## Gap between filled and empty levels and defect formation energy of point defects in crystals that contain selenium

The table lists the gap between filled and empty levels and defect formation energy of 11 point defects in crystals that contain selenium. All values were calculated with PBEsol in CP2K.

| crystal | crystal structure | defect | gap between filled and empty levels (eV) | defect formation energy (eV) |
|---|---|---|---|---|
| GeSn2Te2Se | P3m1 | Se interstitial, cell of 25 atoms | 0.073 | 1.7 |
| Pb2SeS | Pmmm | Se-on-S antisite, +0.75% biaxial strain in the (100) plane, cell of 32 atoms | 0.026 | 0.1 |
| Ta4SeS3N4 | I4mm | S vacancy (next to 4 N, 2 S, 2 Se and 5 Ta), cell of 23 atoms | 0.000 | 1.5 |
| Ge3TeSeS | P3m1 | S vacancy, cell of 23 atoms | 0.000 | 2.3 |
| ZrHfSe4 | – | Hf-on-Zr antisite, sheet, cell of 36 atoms | 0.351 | 0.0 |
| Sc4Te3Se3 | C2 | Te vacancy (site 1 of 2), cell of 29 atoms | 0.055 | 2.0 |
| GaInTeSe | – | Se-on-Te antisite, sheet, cell of 36 atoms | 0.511 | -0.7 |
| Sc2GeTe3Se | Imm2 | Sc vacancy (next to 2 Se and 4 Te), cell of 34 atoms | 0.000 | 4.0 |
| Sn2PbTe2Se | P3m1 | Sn vacancy (next to 6 Te), cell of 23 atoms | 0.000 | 0.9 |
| Sn3Te2Se | P-3m1 | Te interstitial, cell of 25 atoms | 0.000 | 3.4 |
| ZnCd3SeS3 | P3m1 | Se-on-S antisite (site 2 of 3), cell of 32 atoms | 0.976 | 0.3 |

Crystals with a higher defect formation energy mostly have a smaller gap between filled and empty levels. Compare the Te vacancy in Sc4Te3Se3 with the Sn vacancy in Sn2PbTe2Se. The Te vacancy in Sc4Te3Se3 has a defect formation energy of 2.0 eV, the Sn vacancy in Sn2PbTe2Se one of 0.9 eV. Still, the Te vacancy in Sc4Te3Se3 has a larger gap between filled and empty levels, with 0.055 eV against 0.000 eV.